The mean nearest-neighbour distance and maximum zone-centre phonon frequency without LO shift of crystals of space group Cm that contain nitrogen

What follows is a set of 8 crystals of space group Cm that contain nitrogen, with the mean nearest-neighbour distance and maximum zone-centre phonon frequency without LO shift of each worked out by calculation with PET-OMat-S in UPET 0.3.1.

| crystal | mean nearest-neighbour distance (Å) | max. phonon at Γ, no LO shift (cm⁻¹) |
|---|---|---|
| InB2PN2 | 1.577 | 1442.23 |
| Al3Ga3As2N4 | 2.047 | 588.62 |
| ZrHf2Ti2N5 | 2.184 | 573.89 |
| Ti2Nb3MoN6 | 2.123 | 610.17 |
| ScAlIn2N4 | 2.021 | 622.37 |
| Sc4In3N7 | 2.256 | 562.13 |
| ScAl2GaN4 | 1.935 | 695.64 |
| Ga2In3BN6 | 1.889 | 957.19 |

On the whole, crystals with a higher maximum zone-centre phonon frequency without LO shift have a smaller mean nearest-neighbour distance, though the rule is not strict. The trend is not without exceptions. The maximum zone-centre phonon frequency without LO shift of Ti2Nb3MoN6 is higher than that of Al3Ga3As2N4, 610.17 cm⁻¹ compared with 588.62 cm⁻¹, but the mean nearest-neighbour distance of Ti2Nb3MoN6 is larger: 2.123 Å against 2.047 Å. Of all the crystals here, Sc4In3N7 has the largest mean nearest-neighbour distance, at 2.256 Å, and InB2PN2 the smallest mean nearest-neighbour distance, at 1.577 Å.